## Ionisation energy, band gap and electron affinity of films that contain mercury

Here are 7 films that contain mercury. For each I give the ionisation energy, band gap and electron affinity as I calculated them at the PBE level with Quantum ESPRESSO 7.5.

```
crystal	crystal structure	film	ionisation energy (eV)	band gap (eV)	electron affinity (eV)
AlInHgO4(11-20)	R3m	8.4 Å	6.29	1.175	5.11
ZnHgS2(11-20)	R3m	4.0 Å	5.96	1.839	4.12
CdHgSeS(11-20)	R3m	6.5 Å	5.60	1.146	4.46
Hg2PBr(11-20)	R3m	8.7 Å	5.46	1.370	4.09
Zn4HgTeSe4(100)	Imm2	4.2 Å	5.46	1.652	3.80
CdHgAsI(11-20)	R3m	9.2 Å	5.30	1.164	4.14
Na2HgO2(110)	–	7 Å, Hg at the surface	4.79	1.965	2.83
```

I see a general trend: a larger band gap usually comes with a smaller electron affinity. One case that goes against this is AlInHgO4(11-20) and CdHgSeS(11-20): AlInHgO4(11-20) has the larger band gap of the two (1.175 eV against 1.146 eV), yet its electron affinity of 5.11 eV is larger than the 4.46 eV of CdHgSeS(11-20). The band gap ranges from 1.146 eV for CdHgSeS(11-20) up to 1.965 eV for Na2HgO2(110).